### Table of work function and density of states near the Fermi level for films with (110) faces

Listed here are 14 films with (110) faces, each with its work function and density of states near the Fermi level as calculated in VASP 6.6.1 at the PBE level.

| crystal | crystal structure | film | work function (eV) | DOS within 0.2 eV of the Fermi level (states/eV per atom) |
|---|---|---|---|---|
| ZrN(110) | rock salt | 8.1 Å | 2.9 | 0.5 |
| MoN(110) | I4/mmm | 8.0 Å | 3.8 | 0.5 |
| YVSi2(110) | Pmc2_1 | 9.2 Å | 3.9 | 0.9 |
| CuSn4(110) | Ccce | 8.5 Å | 4.0 | 0.4 |
| Nb2V3B5(110) | – | 8 Å, Nb at the surface | 4.1 | 0.6 |
| TiCu(110) | P4/nmm | 6.6 Å | 4.2 | 1.0 |
| ReWB(110) | Fmmm | 4.0 Å | 4.3 | 0.6 |
| NiCuAgSn(110) | – | 9 Å, Sn at the surface | 4.3 | 0.5 |
| Ta2W(110) | P4/mmm | 4.6 Å | 4.5 | 1.2 |
| Mo(110) | bcc | 15.7 Å | 4.5 | 0.8 |
| Ta2CoMo(110) | Heusler | 8.9 Å | 4.6 | 0.9 |
| VNiPd(110) | Imm2 | 4.3 Å | 4.7 | 1.0 |
| PdPt(110) | I4_1/amd | 8.4 Å | 5.1 | 2.1 |
| Ni2AuIr(110) | Pmmm | 4.3 Å | 5.2 | 1.5 |

Sorting the table by density of states near the Fermi level shows the work function mostly rising with it, so crystals with a higher density of states near the Fermi level usually have a larger work function. The tendency does not hold for YVSi2(110) and NiCuAgSn(110). Although the density of states near the Fermi level of YVSi2(110) is higher (0.9 states/eV per atom against 0.5 states/eV per atom), its work function is smaller than that of NiCuAgSn(110) (3.9 eV against 4.3 eV). PdPt(110) shows the highest density of states near the Fermi level in this set, 2.1 states/eV per atom, and CuSn4(110) the lowest, 0.4 states/eV per atom.